**Calculated density of states near the Fermi level, volume per atom and formation energy of crystals that contain carbon**

We compute the density of states near the Fermi level, volume per atom and formation energy of 13 crystals that contain carbon with PBE, using CP2K, and collect the results in the table below. The mean atomic mass does not come from the calculations but follows directly from the formula. PBE usually gives volumes slightly larger than measured, and so densities slightly too low.

```
crystal,DOS within 0.2 eV of the Fermi level (states/eV per atom),mean atomic mass (u),volume per atom (Å³),formation energy (eV/atom)
HfTiC2 (Pmmn),0.1,62.59,11.38,-0.9548
HfTa3C4 (Pm-3m),0.3,96.17,11.38,-0.8389
TiTa2VC4 (C2/m),0.4,63.59,10.40,-0.7303
Zr2Ta2SiC3 (R3m),0.3,76.06,13.60,-0.7198
Hf4ZnPbC2 (P-6m2),0.4,126.32,17.39,-0.6605
LuNi2B2C (I4/mmm),0.5,54.33,10.61,-0.5207
Nb2V3C5 (I4/mmm),0.5,39.87,10.10,-0.4647
NbCrC2 (P4/mmm),0.5,42.23,10.31,-0.1874
TaNbC2 (R3m),0.4,74.47,14.03,-0.1200
NbSi2C3 (Imm2),0.4,30.85,11.68,0.0964
HfSi2C3 (P3m1),0.3,45.12,12.85,0.1355
Ge7C (Amm2),0.1,65.05,21.00,0.3344
Ge3C (P6_3mc),0.1,57.48,17.92,0.6054
```

With 21.00 Å³, Ge7C reaches the largest volume per atom of the set. Nb2V3C5 marks the other end with 10.10 Å³. A larger volume per atom mostly goes with a lower density of states near the Fermi level in this set. One exception is Hf4ZnPbC2: its volume per atom is larger than that of HfTiC2 (17.39 Å³ against 11.38 Å³), yet its density of states near the Fermi level is higher (0.4 states/eV per atom against 0.1 states/eV per atom).